For 10 films with (100) faces, the table shows band gap, electron affinity and ionisation energy. These are results of revPBE+D3(BJ) calculations run in CP2K 2026.2. Geometries come from an earlier relaxation with PBEsol.

| crystal | crystal structure | film | band gap (eV) | electron affinity (eV) | ionisation energy (eV) |
|---|---|---|---|---|---|
| AlIn2Cu3O6(100) | C2/m | 21.1 Å | 0.2 | 5.386 | 5.609 |
| Ga2InN3(100) | Cmc2_1 | 14.9 Å | 1.3 | 4.711 | 5.981 |
| Ga2O3(100) | C2/m | 11.9 Å | 2.3 | 4.672 | 7.002 |
| Si2GeC(100) | Pmn2_1 | 8.5 Å | 0.4 | 4.328 | 4.684 |
| ZnGeN2(100) | Pna2_1 | 5.4 Å | 1.6 | 3.993 | 5.586 |
| AlInBAs3(100) | Imm2 | 3.8 Å | 0.6 | 3.829 | 4.437 |
| MgSiO3(100) | C2/m | 20.7 Å | 3.2 | 3.177 | 6.419 |
| SiSn(100) | Imm2 | 6.3 Å, H-capped | 1.5 | 3.062 | 4.524 |
| Mg3H2Cl4(100) | I4/mmm | 3.6 Å | 4.5 | 2.897 | 7.366 |
| Al2O3(100) | C2/m | 22.9 Å | 4.5 | 2.355 | 6.809 |

The ionisation energy ranges from 4.437 eV for AlInBAs3(100) to 7.366 eV for Mg3H2Cl4(100). On the whole, the band gap is larger where the ionisation energy is higher. AlIn2Cu3O6(100) goes against this. Its ionisation energy is higher than that of SiSn(100) (5.609 eV against 4.524 eV), yet its band gap is smaller (0.2 eV against 1.5 eV). Ga2InN3(100) and ZnGeN2(100) give one more counter-example. With the higher ionisation energy of the two, 5.981 eV against 5.586 eV, Ga2InN3(100) still has the smaller band gap: 1.3 eV against 1.6 eV.